# Table of volume per atom, band gap and lattice parameter c: crystals of space group R-3c

For 8 crystals of space group R-3c, the following table gives the volume per atom, band gap and lattice parameter c. All values were calculated with r2SCAN+D4, using the unnamed plane-wave code.

```json
[
  {"crystal": "LaGaO3", "volume per atom (Å³)": 11.7, "band gap (eV)": 4.5, "c (Å)": 13.315},
  {"crystal": "LaAlO3", "volume per atom (Å³)": 10.8, "band gap (eV)": 4.4, "c (Å)": 13.078},
  {"crystal": "LaInO3", "volume per atom (Å³)": 14.0, "band gap (eV)": 3.7, "c (Å)": 14.006},
  {"crystal": "Ga2O3", "volume per atom (Å³)": 9.6, "band gap (eV)": 3.6, "c (Å)": 13.398},
  {"crystal": "Mg3N2", "volume per atom (Å³)": 11.9, "band gap (eV)": 1.9, "c (Å)": 14.228},
  {"crystal": "In2O3", "volume per atom (Å³)": 12.7, "band gap (eV)": 1.8, "c (Å)": 14.513},
  {"crystal": "Ca3N2", "volume per atom (Å³)": 18.0, "band gap (eV)": 1.2, "c (Å)": 16.457},
  {"crystal": "In2S3", "volume per atom (Å³)": 22.1, "band gap (eV)": 1.1, "c (Å)": 17.656}
]
```

- By and large, the lattice parameter c falls as the band gap rises in this table, so that a larger band gap usually means a smaller lattice parameter c.
- The tendency has exceptions. One is LaGaO3, which has a larger band gap than LaAlO3 (4.5 eV against 4.4 eV) but a lattice parameter c of 13.315 Å, larger than the 13.078 Å of LaAlO3.
- The 3 crystals that contain lanthanum have a mean band gap of 4.2 eV, the others one of 1.9 eV.
- The band gap ranges from 1.1 eV for In2S3 to 4.5 eV for LaGaO3.
- In the series LaAlO3 4.4 eV, LaGaO3 4.5 eV, LaInO3 3.7 eV, only one element changes, moving down its group, but the band gap neither rises nor falls all the way.